The table lists the lattice parameter a, band gap and density of 7 crystals with the wurtzite structure, calculated with RPBE in GPAW. The mean atomic mass is not a calculated result. It follows from the formula.

| crystal | a (Å) | band gap (eV) | density (g/cm³) | mean atomic mass (u) |
|---|---|---|---|---|
| AlN | 3.1547 | 3.870 | 3.12 | 20.5 |
| BP | 3.2205 | 1.216 | 2.89 | 20.9 |
| AlP | 3.9165 | 2.067 | 2.26 | 29.0 |
| AlAs | 4.0779 | 1.690 | 3.51 | 51.0 |
| InP | 4.2413 | 0.498 | 4.47 | 72.9 |
| AlSb | 4.4244 | 0.972 | 4.00 | 74.4 |
| HgTe | 4.7675 | 0.000 | 7.07 | 164.1 |

Sorted by the lattice parameter a, the crystals stand in the same order as sorted by the mean atomic mass, without exception.